For this table we calculated the band gaps of 7 crystals of two elements, using r2SCAN+rVV10 as implemented in VASP. Mean atomic masses are taken from the formulas and are not part of the calculated output.

```
crystal     structure  band gap (eV)  mean atomic mass (u)
Li2S     antifluorite           3.78                 15.31
NaH            P6_3mc           4.14                 12.00
TiAl          WC type           0.00                 37.42
ZrB2           P6/mmm           0.00                 37.61
MgS            P6_3mc           4.10                 28.18
As2Se        I4_1/amd           0.00                 76.27
CuI              Cmcm           1.32                 95.22
```

The mean atomic mass mostly runs against the band gap: when the band gap is larger, the mean atomic mass is usually lower. The trend does not hold for CuI and TiAl. CuI has a larger band gap than TiAl (1.32 eV and 0.00 eV). Its mean atomic mass of 95.22 u is still higher than the 37.42 u of TiAl.